We calculated the degrees of spin polarisation near the Fermi level of 7 crystals of space group P-6m2 with WC in GPAW 26.7.0. The table gives the values. All structures used here had first been relaxed with PBEsol. The mean atomic mass was taken from the chemical formula and was not calculated.

```
crystal   degree of spin polarisation (%)  mean atomic mass (u)
V3Mn3Sn2                             14.9                  69.4
V3Te2Se                              51.4                  81.2
HgRu4Pb                              14.6                 135.3
Co3Ni                                67.2                  58.9
Co3Ir                                 1.3                  92.3
FeCo2                                20.1                  57.9
HgOs4Pb                               1.8                 194.8
```

Across the table, the degree of spin polarisation near the Fermi level was generally lower for crystals whose mean atomic mass was higher. Against this tendency, V3Te2Se had a higher mean atomic mass than V3Mn3Sn2 (81.2 u against 69.4 u) but a degree of spin polarisation near the Fermi level that was higher (51.4 % against 14.9 %). With a mean atomic mass of 58.9 u for Co3Ni and 57.9 u for FeCo2, the two crystals were close in mean atomic mass, yet their degree of spin polarisation near the Fermi level came out clearly apart, at 67.2 % and 20.1 %. The degree of spin polarisation near the Fermi level ranged from 1.3 % for Co3Ir to 67.2 % for Co3Ni, so these two crystals had the lowest and the highest degree of spin polarisation near the Fermi level in the set.